# Summary of mean nearest-neighbour distance and maximum zone-centre phonon frequency without LO shift across crystals that contain titanium

For 6 crystals that contain titanium, the table lists mean nearest-neighbour distance and maximum zone-centre phonon frequency without LO shift. These are calculated values, obtained with MACE-MPA-0 in MACE 0.3.16.

\begin{tabular}{lrr}
\hline
crystal & mean nearest-neighbour distance (Å) & max. phonon at Γ, no LO shift (cm⁻¹) \\
\hline
ScTiIn2O6 (I4/m) & 2.0630 & 739.96 \\
HfTiN (Pmn2\_1) & 2.1467 & 497.92 \\
CaZrTiPbO6 (F-43m) & 2.1578 & 821.82 \\
ZrTi6TaSi8 (Pmm2) & 2.6039 & 372.04 \\
TiAl2Ni (I4/mmm) & 2.6153 & 332.82 \\
Ti4AlGa3 (Pmmm) & 2.8039 & 302.61 \\
\hline
\end{tabular}

- The maximum zone-centre phonon frequency without LO shift is highest for CaZrTiPbO6, at 821.82 cm⁻¹, and lowest for Ti4AlGa3, at 302.61 cm⁻¹.
- On the whole, crystals with a larger mean nearest-neighbour distance have a lower maximum zone-centre phonon frequency without LO shift, though not without exceptions.
- Take CaZrTiPbO6 and ScTiIn2O6, which do not fit: the mean nearest-neighbour distance of CaZrTiPbO6 is larger (2.1578 Å, against 2.0630 Å for ScTiIn2O6), whilst its maximum zone-centre phonon frequency without LO shift is higher (821.82 cm⁻¹, against 739.96 cm⁻¹).
- Compare HfTiN and CaZrTiPbO6: nearly equal in mean nearest-neighbour distance (2.1467 Å, 2.1578 Å), yet clearly apart in maximum zone-centre phonon frequency without LO shift (497.92 cm⁻¹, 821.82 cm⁻¹).